# Calculated volume per atom, Fermi velocity and density of states near the Fermi level for crystals of three elements

This table collects calculated volume per atom, Fermi velocity and density of states near the Fermi level for 9 crystals of three elements. The method throughout is PBEsol, and the program is VASP.

```
crystal,structure,volume per atom (Å³),mean Fermi velocity (×10⁵ m/s),DOS within 0.2 eV of the Fermi level (states/eV per atom)
CoSiC,half-Heusler,10.169,5.17,0.43
AlCoNi,P3m1,11.404,2.12,1.07
NiCu2Ir,P4mm,11.921,2.79,1.04
MnFeMo2,P4/mmm,13.001,2.53,1.17
NbVSi2,Pmmm,14.175,4.88,0.64
Hf2VNi,P4/mmm,16.145,3.13,1.14
Al2AsP,R-3m,17.028,7.21,0.32
SiGe2Pb,R3m,26.014,6.02,0.14
TlAuTe2,I-4m2,28.575,6.50,0.50
```

The largest volume per atom in the table belongs to TlAuTe2 (28.575 Å³). The smallest volume per atom belongs to CoSiC (10.169 Å³). The volume per atom and the Fermi velocity tend to go together here. Where the volume per atom is larger, the Fermi velocity is mostly higher as well. MnFeMo2 and CoSiC show an exception. The volume per atom is larger for MnFeMo2 (13.001 Å³, against 10.169 Å³ for CoSiC), yet the Fermi velocity of MnFeMo2 is lower: 2.53 ×10⁵ m/s against 5.17 ×10⁵ m/s.